A look at change in volume per atom and distance to the site's neighbours in bismuth-doped crystals

Here are 16 bismuth-doped crystals, each with its change in volume per atom and distance to the site's neighbours. The numbers come from calculations with PET-OMat-S, run in UPET.

```
crystal     crystal structure                      defect  change in volume (%)  mean distance to neighbours (Å)
Sr3GeO5                 P-43m  Bi-doped, cell of 36 atoms                   4.1                            2.130
Mg2TiSiO6                  R3  Bi-doped, cell of 40 atoms                   2.9                            2.227
Ca2SnO4                  Pbam  Bi-doped, cell of 28 atoms                   2.4                            2.278
Co3Ni2Si10               C2/m  Bi-doped, cell of 45 atoms                   3.1                            2.511
CdSe                 wurtzite  Bi-doped, cell of 36 atoms                   1.9                            2.824
CaSiO3       cubic perovskite  Bi-doped, cell of 40 atoms                  11.0                            2.103
HfO2                 P4_2/nmc  Bi-doped, cell of 48 atoms                   2.3                            2.284
TiSn3S8                  R-3m  Bi-doped, cell of 24 atoms                   2.7                            2.755
Ga2TeSe2               I4_1md  Bi-doped, cell of 30 atoms                   0.1                            2.753
Zn2SeS                    R3m  Bi-doped, cell of 28 atoms                   3.9                            2.764
K2S              antifluorite  Bi-doped, cell of 24 atoms                   5.8                            3.495
CdSnO3                    R-3  Bi-doped, cell of 40 atoms                   1.6                            2.254
MgZn2CdO4                 R3m  Bi-doped, cell of 32 atoms                   1.5                            2.256
GeTe                      R3m  Bi-doped, cell of 32 atoms                   0.2                            2.876
Mg2ZnO3                 P-3m1  Bi-doped, cell of 24 atoms                   8.8                            2.371
PtN2                     Pa-3  Bi-doped, cell of 24 atoms                   5.5                            2.293
```

Sorting the crystals by distance to the site's neighbours does not sort them by change in volume per atom in any recognisable way. Of all the crystals here, Bi-doped CaSiO3 has the largest change in volume per atom, at 11.0 %. Bi-doped Ga2TeSe2 has the smallest, at 0.1 %. The distance to the site's neighbours barely separates Bi-doped Sr3GeO5 (2.130 Å) from Bi-doped CaSiO3 (2.103 Å). The change in volume per atom does, at 4.1 % and 11.0 %.